**Calculated values: Poisson's ratio and volume per atom of crystals that contain platinum**

Calculations with MACE-MPA-0, performed in MACE, provide the Poisson's ratio and volume per atom of the 12 crystals that contain platinum shown below. Such calculations leave open whether all the crystals listed can be made, and some exist only as theoretical structures.

```json
[
  {"crystal": "MnNi6Pt (P4/mmm)", "Poisson's ratio": 0.2968, "volume per atom (Å³)": 11.8},
  {"crystal": "Fe3Ni4Pt (I4/mmm)", "Poisson's ratio": 0.2979, "volume per atom (Å³)": 12.0},
  {"crystal": "MnFeCo5Pt (Pmmm)", "Poisson's ratio": 0.2999, "volume per atom (Å³)": 12.1},
  {"crystal": "Fe5Co4Pt (P4/mmm)", "Poisson's ratio": 0.3252, "volume per atom (Å³)": 12.2},
  {"crystal": "Co2NiPt (Cmmm)", "Poisson's ratio": 0.2779, "volume per atom (Å³)": 12.4},
  {"crystal": "Fe2CoNi3Pt2 (Pmmm)", "Poisson's ratio": 0.2921, "volume per atom (Å³)": 12.6},
  {"crystal": "MnFe3Ni5Pt3 (Pmmm)", "Poisson's ratio": 0.3041, "volume per atom (Å³)": 12.8},
  {"crystal": "FeNi4Pd2Pt (P4mm)", "Poisson's ratio": 0.3202, "volume per atom (Å³)": 12.9},
  {"crystal": "Ni2Pt2SiGe3 (Pm)", "Poisson's ratio": 0.3308, "volume per atom (Å³)": 15.0},
  {"crystal": "Pd3Pt3Si2Ge (P-6)", "Poisson's ratio": 0.3861, "volume per atom (Å³)": 15.0},
  {"crystal": "ZrPtSi2 (Pmn2_1)", "Poisson's ratio": 0.3656, "volume per atom (Å³)": 15.7},
  {"crystal": "Pd5PtSn8 (P2/m)", "Poisson's ratio": 0.3748, "volume per atom (Å³)": 22.1}
]
```

In most cases, a crystal with a higher Poisson's ratio than another also has the larger volume per atom of the two. The tendency does not hold for Fe3Ni4Pt and Co2NiPt: Fe3Ni4Pt has the higher Poisson's ratio of the two, 0.2979 against 0.2779, but its volume per atom, 12.0 Å³, is smaller than that of Co2NiPt, 12.4 Å³.

Among these crystals, Pd3Pt3Si2Ge shows the highest Poisson's ratio (0.3861), while Co2NiPt shows the lowest (0.2779). For the 3 crystals that contain silicon, the mean Poisson's ratio comes to 0.3608, whereas the other crystals average 0.3099.